For 8 crystals of space group I4_1md that contain selenium, we calculated the minimum direct gap, density and lattice parameter c with PBEsol as implemented in VASP 6.6.1.

| crystal | minimum direct gap (eV) | density (g/cm³) | c (Å) |
|---|---|---|---|
| LaAgSeO | 1.15 | 7.269 | 13.957 |
| In2Se3 | 1.29 | 4.623 | 11.904 |
| NaBiSeS | 0.78 | 5.837 | 11.821 |
| Ga2Se3 | 1.72 | 4.544 | 11.029 |
| Al2Se3 | 2.39 | 3.549 | 10.981 |
| YAgSeO | 2.29 | 6.501 | 10.604 |
| LuAgSeO | 2.01 | 8.778 | 10.493 |
| ScAgSeO | 1.82 | 6.057 | 10.280 |

Across the table, the density spans from 3.549 g/cm³ for Al2Se3 up to 8.778 g/cm³ for LuAgSeO. The data give no clear sign that the lattice parameter c depends on the density.